# Minimum direct gaps in a set of crystals that contain gallium

I calculated the minimum direct gaps of 20 crystals that contain gallium with HSE06 in VASP 6.6.1 and list the results in the table below. The structures used here had been relaxed beforehand with r2SCAN, a different method. Note on the mass column: these values follow from the formulas and were not computed.

| crystal | structure | minimum direct gap (eV) | mean atomic mass (u) |
|---|---|---|---|
| GaCuSiO4 | C2/m | 1.54 | 32.19 |
| AlGa2N3 | Cc | 3.83 | 34.74 |
| Al4GaAsP4 | R3m | 2.74 | 37.65 |
| MgGaInO4 | R3m | 3.88 | 38.98 |
| Mg2GaIn3O8 | R-3m | 3.62 | 42.20 |
| AlGa3P4 | P3m1 | 2.34 | 45.01 |
| ScGaCu2S4 | I-42m | 2.43 | 46.25 |
| AlGaIn2N4 | Cm | 1.83 | 47.80 |
| GaP | zinc blende | 2.87 | 50.35 |
| GaIn4BN6 | Cm | 1.66 | 51.99 |
| AlGa2As2P | P3m1 | 1.99 | 57.87 |
| Ga3In2P5 | I-4m2 | 1.94 | 59.37 |
| Ga3SbP2 | P3m1 | 0.53 | 65.48 |
| Ga3AlAs4 | R3m | 1.59 | 66.98 |
| Ga5SbAs2P2 | Imm2 | 1.33 | 68.22 |
| AlGa2Sb2P | P3m1 | 0.78 | 73.49 |
| Ga7Sb2As4P | R3m | 0.44 | 75.87 |
| Ga4Sb3As | Amm2 | 0.21 | 89.89 |
| GaIn4Sb4As | Cm | 0.25 | 109.10 |
| GaIn3Sb4 | Pmm2 | 0.29 | 112.65 |

Crystals with a higher mean atomic mass tend to have a smaller minimum direct gap. An exception: GaP has a higher mean atomic mass than GaCuSiO4 (50.35 u against 32.19 u), yet its minimum direct gap of 2.87 eV is larger than the 1.54 eV of GaCuSiO4. The mean minimum direct gap is 0.55 eV for the 7 crystals that contain antimony and 2.48 eV for those that do not. I stress that calculations of this kind cannot tell whether every crystal here can be synthesised. Some are known only on paper.